Crystals of space group Pm-3m that contain phosphorus: heat capacity at 300 K, linear thermal expansion coefficient at 300 K and lattice parameter a

11 crystals of space group Pm-3m that contain phosphorus with their heat capacity at 300 K, linear thermal expansion coefficient at 300 K and lattice parameter a, calculated with PBEsol in VASP 6.6.1.

| crystal | isobaric heat capacity at 300 K (J/(K·mol of atoms)) | linear thermal expansion at 300 K (×10⁻⁶/K) | a (Å) |
|---|---|---|---|
| Sc4AsP3 | 22.58 | 9.7 | 5.30 |
| LaSc3P4 | 23.03 | 10.9 | 5.47 |
| Y4PS3 | 23.39 | 10.2 | 5.49 |
| Y4P3S | 23.18 | 9.2 | 5.57 |
| Y4As3P | 23.80 | 9.7 | 5.71 |
| Y4SbP3 | 23.56 | 10.1 | 5.75 |
| La4P3Se | 24.13 | 9.1 | 5.98 |
| La4AsP3 | 23.96 | 9.2 | 6.01 |
| La4As3P | 24.31 | 9.6 | 6.08 |
| La4P3Te | 24.33 | 10.0 | 6.09 |
| La4Sb3P | 24.69 | 11.9 | 6.34 |

Crystals with a larger lattice parameter a mostly have a higher heat capacity at 300 K. Y4P3S and Y4PS3 go against this. Y4P3S has the larger lattice parameter a (5.57 Å against 5.49 Å) but a lower heat capacity at 300 K (23.18 J/(K·mol of atoms) against 23.39 J/(K·mol of atoms)).

The 6 crystals that contain lanthanum have a mean lattice parameter a of 6.00 Å, the others 5.56 Å. La4Sb3P tops the table in lattice parameter a with 6.34 Å, and Sc4AsP3 comes last with 5.30 Å.